Calculated with LDA (VWN) in FLEUR MaX-R8.1, the Fermi velocity and maximum atomic spin moment of 7 crystals with the rock-salt structure are summarized in the following table. Prior to these calculations, all structures were relaxed with PBEsol. The column of mean atomic masses follows from the composition alone and required no calculation.

\begin{tabular}{lrrr}
\hline
crystal & mean Fermi velocity (×10⁵ m/s) & max. spin moment of an atom (μB) & mean atomic mass (u) \\
\hline
TbTe & 0.449 & 5.60 & 143.3 \\
FeS & 2.962 & 2.33 & 44.0 \\
CrN & 3.045 & 1.42 & 33.0 \\
DyAs & 0.246 & 4.82 & 118.7 \\
NiO & 4.177 & 0.00 & 37.3 \\
CoO & 1.542 & 2.27 & 37.5 \\
DyP & 0.277 & 4.86 & 96.7 \\
\hline
\end{tabular}

Of all entries, TbTe has the largest maximum atomic spin moment (5.60 μB) and NiO the smallest (0.00 μB). Across the table, maximum atomic spin moment and mean atomic mass broadly rise together. One departure from this trend involves CrN and NiO: although the maximum atomic spin moment of CrN is larger (1.42 μB versus 0.00 μB), its mean atomic mass, 33.0 u, is lower than that of NiO, 37.3 u.